Here are the lattice parameter c and band gap I got for 9 crystals of space group I-42d. All values were calculated in the unnamed code with PBE0.

| crystal | c (Å) | band gap (eV) |
|---|---|---|
| ZnGeSb2 | 12.153 | 1.102 |
| ZnPbP2 | 11.587 | 1.160 |
| InCuSe2 | 11.702 | 1.472 |
| ZnGeAs2 | 11.207 | 1.616 |
| GaCuSe2 | 11.100 | 2.019 |
| CdGeP2 | 10.834 | 2.339 |
| ZnGeP2 | 10.736 | 2.617 |
| AlCuSe2 | 11.042 | 2.954 |
| CuBSe2 | 9.582 | 3.074 |

The lattice parameter c ranged from 9.582 Å for CuBSe2 up to 12.153 Å for ZnGeSb2. Crystals with a larger band gap mostly had a smaller lattice parameter c. This did not hold for InCuSe2 compared with ZnPbP2. With a larger band gap of 1.472 eV against 1.160 eV, InCuSe2 still had a larger lattice parameter c, 11.702 Å against 11.587 Å. With only one element replaced by the next one down its group, the lattice parameter c went up each time (AlCuSe2 11.042 Å, GaCuSe2 11.100 Å, InCuSe2 11.702 Å).